Here are 10 point defects in crystals that contain sulfur with their maximum gap near the Fermi level and distance to the site's neighbours. None of these numbers were measured. They come from GFN1-xTB calculations run in tblite.

| crystal | crystal structure | defect | max. gap near the Fermi level (eV) | mean distance to neighbours (Å) |
|---|---|---|---|---|
| W2Se3S | C2/m | 8.33% Cl | 0.388 | 2.54 |
| W4SeS7 | Cm | 14.3% P | 0.467 | 2.47 |
| W2SeS3 | P3m1 | V-doped, +1% biaxial strain in the (0001) plane, cell of 24 atoms | 0.584 | 2.38 |
| WMoSe3S | Pmn2_1 | 8.33% P | 0.649 | 2.50 |
| W2Mo2Se7S | Pm | As-doped, cell of 24 atoms | 0.743 | 2.60 |
| WMoS4 | P-6m2 | In-doped, +3% biaxial strain in the (0001) plane, cell of 24 atoms | 0.789 | 2.53 |
| WSeS | P3m1 | 8.33% As | 0.820 | 2.52 |
| MoSeS | R3m | 14.3% Sb | 1.131 | 2.85 |
| WS2 | P6_3/mmc | Si-doped, cell of 24 atoms | 1.316 | 2.31 |
| MoS2 | P6_3/mmc | W-doped, +1.5% biaxial strain in the (0001) plane, cell of 24 atoms | 1.461 | 2.41 |

In this set, the maximum gap near the Fermi level does not track the distance to the site's neighbours. The two seem unrelated. Similar distance to the site's neighbours does not mean similar maximum gap near the Fermi level. W2Se3S with 8.33% Cl and WSeS with 8.33% As show this, with a distance to the site's neighbours of 2.54 Å and 2.52 Å but a maximum gap near the Fermi level of 0.388 eV and 0.820 eV.

The 7 crystals that contain selenium have a mean distance to the site's neighbours of 2.55 Å. The others average 2.42 Å. At the top for distance to the site's neighbours stands MoSeS with 14.3% Sb, with 2.85 Å. At the bottom stands Si-doped WS2, with 2.31 Å.